# Crystals that contain cadmium: calculated mean nearest-neighbour distance, band gap and effective electron mass

Listed below are mean nearest-neighbour distance, band gap and effective electron mass for 11 crystals that contain cadmium. None of the values is measured, since all come from PBE calculations in VASP 6.6.1.

```
crystal             mean nearest-neighbour distance (Å)  band gap (eV)  electron mass (mₑ)
Cd4Te3S (P-43m)                                   2.711          0.501                0.06
MgZnCd2Te3Se (Pm)                                 2.674          0.897                0.09
Mg3Zn4CdSe8 (P3m1)                                2.518          1.352                0.12
Zn2Cd3SeS4 (R3m)                                  2.480          0.626                0.11
CdSiAs2 (I-42d)                                   2.465          0.383                0.04
Zn2CdHgS4 (Cm)                                    2.414          0.809                0.11
Zn3CdHg2S6 (Cm)                                   2.413          0.647                0.09
Y2ZrCdO6 (P2_1/c)                                 2.158          2.026                0.51
Mg3ZnCd2O6 (Cm)                                   2.028          1.227                0.24
Li2CdSiO4 (C222_1)                                1.802          2.893                0.48
Cd2SeSO8 (Amm2)                                   1.696          2.075                0.40
```

Where the effective electron mass is larger, the mean nearest-neighbour distance is usually smaller. Mg3Zn4CdSe8 runs against this tendency when compared with Zn3CdHg2S6. Its effective electron mass is larger, with 0.12 mₑ as opposed to 0.09 mₑ. Its mean nearest-neighbour distance, however, is larger, with 2.518 Å as opposed to 2.413 Å. At 2.711 Å, the mean nearest-neighbour distance of Cd4Te3S is the largest in the set. At 1.696 Å, that of Cd2SeSO8 is the smallest.